Table of band gaps for crystals of space group Pm

I used VASP with G0W0@PBE to calculate the band gaps of 7 crystals of space group Pm, and the table lists the results. The structures used here had previously been relaxed with rVV10. Unlike the other columns, the mean atomic mass was not calculated but derived from the formula of each crystal.

\begin{tabular}{lrr}
\hline
crystal & mean atomic mass (u) & band gap (eV) \\
\hline
WMoO6 & 47.0 & 2.81 \\
Ge3SnSe2S2 & 69.8 & 1.21 \\
GeSnSeS & 75.6 & 1.00 \\
Ge2Sn2TeSe2S & 87.5 & 0.72 \\
Sn4TeSeS2 & 93.2 & 0.83 \\
Ge2SnPbSe4 & 98.4 & 0.84 \\
GeSnTeSe & 99.5 & 0.72 \\
\hline
\end{tabular}

The mean band gap is 0.76 eV for the 3 crystals that contain tellurium and 1.47 eV for the others. The table shows a general trend of lower mean atomic masses in crystals with larger band gaps. The tendency does not hold for Ge2SnPbSe4 and Ge2Sn2TeSe2S. The band gap is 0.84 eV for Ge2SnPbSe4 and 0.72 eV for Ge2Sn2TeSe2S, so it is larger for Ge2SnPbSe4, whereas the mean atomic mass of Ge2SnPbSe4 (98.4 u) is higher than that of Ge2Sn2TeSe2S (87.5 u).